The bulk modulus and transverse speed of sound of 13 crystals that contain oxygen fill the table below. None of these numbers is measured. MACE computes them all with MACE-MPA-0.

```
crystal      structure  bulk modulus (GPa)  transverse speed of sound (km/s)
Hf2TiSi3O12         P2               63.53                             2.457
AlGaB2O6           R32              198.23                             5.191
BaSrHf2O6        Fm-3m              162.13                             3.569
Hf4SnO10          C2/m              247.22                             3.274
HfSiO4           F-43m              106.59                             2.527
MgGa2O4           Imma              167.45                             4.061
BaBiAsO6          P312               80.69                             2.378
ScBSO2              Cc              116.25                             3.776
Zn2AgBO4         I-42m              145.18                             2.883
Ca2CrMoO8        I-4m2               68.97                             2.719
InFeH2O4            Pm              120.41                             3.606
SiGeSO3             P1               30.18                             2.897
YAl2InO6            R3              175.04                             3.870
```

Where the transverse speed of sound is higher, the bulk modulus tends to be higher too. The trend does not hold for MgGa2O4 and Hf4SnO10. The transverse speed of sound of MgGa2O4 (4.061 km/s) exceeds that of Hf4SnO10 (3.274 km/s), while the bulk modulus of MgGa2O4 (167.45 GPa) is lower than the 247.22 GPa of Hf4SnO10. SiGeSO3 and HfSiO4 break the pattern too. SiGeSO3 has the higher transverse speed of sound, 2.897 km/s against 2.527 km/s, yet its bulk modulus of 30.18 GPa is lower than the 106.59 GPa of HfSiO4. The bulk modulus ranges from 30.18 GPa for SiGeSO3 up to 247.22 GPa for Hf4SnO10. Split the table in two: 3 crystals contain silicon and average a bulk modulus of 66.77 GPa, and the remaining ones average 148.16 GPa. Similar transverse speeds of sound do not guarantee similar bulk moduli. Zn2AgBO4 has 2.883 km/s and 145.18 GPa, while SiGeSO3 has 2.897 km/s and 30.18 GPa.

These calculations do not show whether all of these crystals can actually be made, and some of them exist only on paper.